**Numerical experiment: density of states near the Fermi level, density and volume per atom of crystals that contain titanium**

The following table gives the density of states near the Fermi level, density and volume per atom of 18 crystals that contain titanium. The values are results of OFR2 calculations carried out in VASP.

| crystal | DOS within 0.2 eV of the Fermi level (states/eV per atom) | density (g/cm³) | volume per atom (Å³) |
|---|---|---|---|
| Ba2TiNbO6 (Fm-3m) | 0.22 | 6.5 | 13.1 |
| ZrHfTi2N4 (Pmm2) | 0.29 | 8.3 | 10.6 |
| TiTe (WC type) | 0.31 | 7.0 | 20.8 |
| Ti2AlC (R-3m) | 0.36 | 4.1 | 13.8 |
| Hf2TiNbN2 (Amm2) | 0.42 | 10.4 | 13.9 |
| Ti3TaAl2N2 (P3m1) | 0.43 | 6.4 | 13.1 |
| ZrTi2N (Cmmm) | 0.45 | 5.6 | 14.9 |
| Ti2InN (P6_3/mmc) | 0.53 | 6.6 | 14.1 |
| Ti3NO2 (P-3m1) | 0.53 | 5.5 | 9.6 |
| Ti2Si (P-62m) | 0.56 | 4.4 | 15.5 |
| Zr3Ti3SiGe2 (P-62m) | 0.60 | 6.2 | 17.7 |
| TiPd2Sn (Heusler) | 0.60 | 9.7 | 16.3 |
| Ti2Cr2C3 (C2/m) | 0.68 | 5.4 | 10.4 |
| Ti3SbO2 (P-3m1) | 0.82 | 6.5 | 12.7 |
| ZrTi2C (Cmmm) | 0.84 | 5.3 | 15.7 |
| Ti2Ta (Cmcm) | 1.26 | 8.8 | 17.3 |
| Ti2V (Cmcm) | 1.31 | 5.2 | 15.6 |
| Ti7Ir (Pm-3) | 1.88 | 6.8 | 16.1 |

The density ranges from 4.1 g/cm³ for Ti2AlC to 10.4 g/cm³ for Hf2TiNbN2. As far as this table goes, the density does not follow the volume per atom in any clear way. The density equals the mean atomic mass divided by the volume per atom. With the mass in u and the volume in Å³, the quotient is multiplied by 1.6605 to give g/cm³. For ZrHfTi2N4 and Ti2Cr2C3 the volume per atom is nearly equal (10.6 Å³, 10.4 Å³), while the density differs markedly (8.3 g/cm³, 5.4 g/cm³).